For 8 crystals that contain silver I have computed the volume per atom and band gap with r2SCAN, using the unnamed code. The results are collected in the table below.

| crystal | structure | volume per atom (Å³) | band gap (eV) |
|---|---|---|---|
| Ag2CO3 | P2_1/m | 12.5 | 0.81 |
| Sc5NiAg4 | P4/mmm | 19.0 | 0.00 |
| AgAu2Sn | P4/mmm | 19.3 | 0.00 |
| AgSi2P3 | Imm2 | 19.4 | 0.00 |
| CdAg5Pb2 | Pmm2 | 20.9 | 0.00 |
| CdAgAuSiS4 | I-4 | 22.1 | 0.99 |
| NaAgTe | P4/nmm | 25.6 | 0.96 |
| Ag3P | R-3m | 26.8 | 1.18 |

Looking down the table, I see that the crystals with a larger band gap mostly show a larger volume per atom too. A counterexample: Ag2CO3 (band gap 0.81 eV, volume per atom 12.5 Å³) and AgSi2P3 (band gap 0.00 eV, volume per atom 19.4 Å³). The band gap of Ag2CO3 is larger, yet its volume per atom is smaller.